The table lists the surface energy and mean nearest-neighbour distance of 14 films with (001) faces, calculated with PET-MAD-S 1.6 in UPET.

| crystal | crystal structure | film | surface energy (J/m²) | mean nearest-neighbour distance (Å) |
|---|---|---|---|---|
| AlPt(001) | P2_13 | 7.4 Å | 1.564 | 2.534 |
| TiTa2C3(001) | Immm | 9.3 Å | 3.873 | 2.136 |
| TiN(001) | rock salt | 4.2 Å | 1.526 | 2.056 |
| RhRu2(001) | C2/c | 6.4 Å | 2.692 | 2.588 |
| RuSe2(001) | Pa-3 | 9.0 Å | 1.067 | 2.403 |
| IrSi(001) | Pnma | 9.4 Å | 2.161 | 2.363 |
| YInN2(001) | I4_1/amd | 7.0 Å | 1.138 | 2.310 |
| HfTa2Si6(001) | C222 | 19.9 Å | 2.283 | 2.574 |
| Zr2Ti3N5(001) | C2/m | 9.8 Å | 2.009 | 2.062 |
| InN(001) | rock salt | 13.9 Å | 0.951 | 2.312 |
| AuPdSn6Bi2(001) | P2 | 11.7 Å | 0.344 | 2.815 |
| Sc2SnO5(001) | Cmcm | 5.2 Å | 1.611 | 1.949 |
| AlPO4(001) | P2_1 | 13.5 Å | 0.971 | 1.564 |
| ThS2(001) | Pnma | 12.8 Å | 0.850 | 2.787 |

No consistent tendency linking the mean nearest-neighbour distance to the surface energy is observed in the table.